Table of calculated Debye temperature, longitudinal speed of sound and Poisson's ratio: crystals that contain tellurium

Calculations with PET-OMat-S in UPET 0.3.1 were carried out for 12 crystals that contain tellurium. The resulting Debye temperature, longitudinal speed of sound and Poisson's ratio are summarized in the table.

```
crystal,structure,elastic Debye temperature (K),longitudinal speed of sound (km/s),Poisson's ratio
Sc5ZrGaTe2,Amm2,322,4.92,0.27
Mg4ZnTe3S2,R3m,230,4.21,0.33
Li2Ga2TeSe3,Fmm2,228,3.69,0.29
K3TeF,Pm-3m,225,3.58,0.23
Cu2TeSe,P-6m2,145,3.55,0.44
ZnBeCd3Te4Se,C222,198,3.51,0.30
Hf2AlAsTe2,P-4m2,245,3.39,0.18
Sn2Pb2TeSe2S,Pmmm,192,3.33,0.30
MgZnCd2Te4,Pmm2,173,3.31,0.33
Mg3Ag2Te4,P-43m,134,3.21,0.41
CdHgTeSe,I-4m2,151,2.95,0.34
ZrPdTe4,P-3m1,156,2.67,0.30
```

Across the table, a higher Poisson's ratio mostly coincides with a lower Debye temperature. An exception to this tendency is provided by Mg4ZnTe3S2 and ZnBeCd3Te4Se: Mg4ZnTe3S2 has the higher Poisson's ratio of the two (0.33 against 0.30), yet its Debye temperature (230 K) is higher than that of ZnBeCd3Te4Se (198 K). A mean Poisson's ratio of 0.36 is obtained for the 3 crystals that contain magnesium, and one of 0.29 for the rest.